### Crystals that contain vanadium, with net spin moment per atom, density of states near the Fermi level and degree of spin polarisation near the Fermi level

This table holds calculated net spin moment per atom, density of states near the Fermi level and degree of spin polarisation near the Fermi level for 11 crystals that contain vanadium. The method is LDA, and the program is Quantum ESPRESSO. The mean atomic mass is not a calculated result. It follows from the formula.

```
crystal   structure  net moment per atom (μB)  DOS within 0.2 eV of the Fermi level (states/eV per atom)  degree of spin polarisation (%)  mean atomic mass (u)
La2TiVO6      Fm-3m                      0.10                                                        0.5                             19.5                  47.3
HfTiVO6        P3m1                      0.11                                                        0.3                            100.0                  41.5
BaCaVO4        I4mm                      0.11                                                        0.4                             80.4                  41.8
CaVPbO4        I4mm                      0.12                                                        0.3                             82.1                  51.7
TiVO4         I-4m2                      0.14                                                        0.5                             82.1                  27.1
VAuC2O6         R-3                      0.20                                                        0.5                            100.0                  36.8
NbVO4         I-4m2                      0.30                                                        0.6                             88.8                  34.6
LiLaVAs2       Pmmm                      0.34                                                        0.7                             15.0                  69.3
VFe       CsCl type                      0.35                                                        1.5                             56.4                  53.4
VAlCo2      Heusler                      0.42                                                        0.9                             29.5                  48.9
La2ScV         Pmm2                      0.51                                                        1.3                              6.5                  93.4
```

The net spin moment per atom ranges from 0.10 μB for La2TiVO6 up to 0.51 μB for La2ScV. Crystals with a higher density of states near the Fermi level mostly have a larger net spin moment per atom too. CaVPbO4 and La2TiVO6 are one counterexample. The density of states near the Fermi level of La2TiVO6 (0.5 states/eV per atom) is higher than that of CaVPbO4 (0.3 states/eV per atom), but the net spin moment per atom of La2TiVO6 (0.10 μB) is smaller than that of CaVPbO4 (0.12 μB). Mean net spin moment per atom: 0.15 μB for the 7 crystals that contain oxygen, 0.41 μB for all others.